All values of gap between filled and empty levels, outward shift of the neighbours, maximum shift of a host atom and defect formation energy in the table refer to 8 point defects in crystals that contain sulfur and were computed with VASP at the r2SCAN level.

```
crystal,crystal structure,defect,gap between filled and empty levels (eV),mean outward shift of neighbours (Å),max. shift of a host atom (Å),defect formation energy (eV)
MgIn2S4,spinel,"In vacancy, cell of 27 atoms",0.000,0.20,0.9,5.066
Cd5HgS6,P3m1,"Cd vacancy (site 3 of 5), cell of 35 atoms",0.000,-0.11,0.2,4.410
ZrSnSe2S2,P-4,"Sn vacancy (next to 4 Se), cell of 23 atoms",0.905,-0.83,1.2,2.728
Zn2TeS,R3m,"Zn vacancy (next to 3 S and 1 Te), cell of 27 atoms",0.000,0.05,0.2,2.367
Zr2Sn2Se3S5,Cm,"Se-on-Sn antisite (next to 5 S and 1 Se), cell of 24 atoms",0.251,-0.04,0.2,2.237
Na3AgS2,Ibam,"Ag-on-Na antisite (site 1 of 2), cell of 24 atoms",2.322,-0.07,0.1,1.968
Cd5SeS4,R3m,"Se-on-S antisite (site 2 of 4), cell of 30 atoms",1.199,0.08,0.1,0.115
Pb2TeS,R-3m,"S-on-Te antisite, cell of 28 atoms",0.978,-0.12,0.2,-0.197
```

The defect formation energy tends to decrease as the gap between filled and empty levels increases, so that crystals whose gap between filled and empty levels is larger mostly show a lower defect formation energy. For the Ag-on-Na antisite in Na3AgS2 and the S-on-Te antisite in Pb2TeS the tendency does not hold. With 2.322 eV, the gap between filled and empty levels of the Ag-on-Na antisite in Na3AgS2 is larger than the 0.978 eV of the S-on-Te antisite in Pb2TeS, yet its defect formation energy, 1.968 eV, is higher than −0.197 eV.